Calculated outward shift of the neighbours, density of states near the Fermi level, maximum shift of a host atom and defect formation energy for 10 point defects in crystals that contain silicon (PBEsol, VASP).

| crystal | crystal structure | defect | mean outward shift of neighbours (Å) | DOS within 0.4 eV of the Fermi level (states/eV per atom) | max. shift of a host atom (Å) | defect formation energy (eV) |
|---|---|---|---|---|---|---|
| WSi2 | I4/mmm | Si-on-W antisite, −3.6% biaxial strain in the (001) plane, cell of 27 atoms | 0.017 | 0.24 | 0.0 | 5.2 |
| Si2GeC | R3m | Ge-on-Si antisite (next to 1 C), cell of 28 atoms | 0.036 | 0.15 | 0.1 | 0.5 |
| LaSi | Pnma | La vacancy, cell of 31 atoms | 0.037 | 0.79 | 0.1 | 1.6 |
| PdPtSi | Amm2 | Pd vacancy (11-fold site), cell of 26 atoms | -0.005 | 0.21 | 0.1 | 1.3 |
| W3MoSi7Ge | Cm | Si vacancy (site 7 of 7), cell of 35 atoms | -0.029 | 0.31 | 0.1 | 2.9 |
| LaIrSi3 | I4mm | Ir vacancy, cell of 24 atoms | -0.092 | 0.35 | 0.2 | 3.7 |
| PtSi | Pnma | Si-on-Pt antisite, cell of 32 atoms | 0.015 | 0.29 | 0.2 | 4.5 |
| WSiGe | Cmmm | Ge vacancy, cell of 35 atoms | -0.063 | 0.29 | 0.2 | 1.5 |
| MoSi4C5 | R3m | C-on-Si antisite (site 4 of 4), cell of 40 atoms | -0.223 | 0.20 | 0.4 | 3.5 |
| TaSiC2 | P3m1 | Ta vacancy, cell of 35 atoms | 0.133 | 0.26 | 0.4 | 3.1 |

No clear trend links the density of states near the Fermi level to the defect formation energy here. The La vacancy in LaSi has the highest density of states near the Fermi level, at 0.79 states/eV per atom. The Ge-on-Si antisite in Si2GeC has the lowest, at 0.15 states/eV per atom. Neutral defects only, with energies taken relative to the pure elements as the source and sink of atoms.